Crystals that contain manganese: mean nearest-neighbour distance and density

Using SevenNet-l3i5 in SevenNet 0.13.0, the mean nearest-neighbour distance and density were calculated for 21 crystals that contain manganese, and these values make up the table below.

| crystal | structure | mean nearest-neighbour distance (Å) | density (g/cm³) |
|---|---|---|---|
| Mn3Ir | P6_3/mmc | 2.47 | 12.594 |
| Zr3Mn3Ir3Si2Ge | Imm2 | 2.63 | 10.766 |
| MnFe5Co2NiPt | Pm | 2.40 | 10.098 |
| MnFe2Pd | P3m1 | 2.44 | 9.586 |
| Mn2Ni4AuSi | R-3m | 2.41 | 9.499 |
| MnFeNi2 | P-6m2 | 2.44 | 8.802 |
| MnAlPb | P4/nmm | 2.63 | 8.691 |
| MnFeNi2 | Pmmm | 2.50 | 8.411 |
| Mn2Ni3Pd3N2 | P4mm | 2.10 | 8.395 |
| MnFe5Co | Cm | 2.43 | 8.192 |
| MnPdSb | half-Heusler | 2.71 | 7.714 |
| Mn2Cu2SbAs | P4mm | 2.55 | 7.702 |
| MnAlCo2 | Heusler | 2.47 | 7.171 |
| Mn2NiSe4 | spinel | 2.37 | 6.044 |
| Y2Mn2AlSb | Amm2 | 2.77 | 5.599 |
| Sr2TiMnO6 | Fm-3m | 2.10 | 5.252 |
| MnCdTe2 | R3m | 2.77 | 5.137 |
| ZrTiMn2O6 | R3 | 2.01 | 4.781 |
| MnSi | P6_3/mmc | 2.25 | 4.176 |
| KMnI3 | P6_3/mmc | 3.13 | 3.983 |
| CaMgMnO4 | I4mm | 1.94 | 3.828 |

Knowing the mean nearest-neighbour distance of a crystal in this table does not give a clear indication of its density. The two ends of the range of density are Mn3Ir, with the highest density of 12.594 g/cm³, and CaMgMnO4, with the lowest density of 3.828 g/cm³.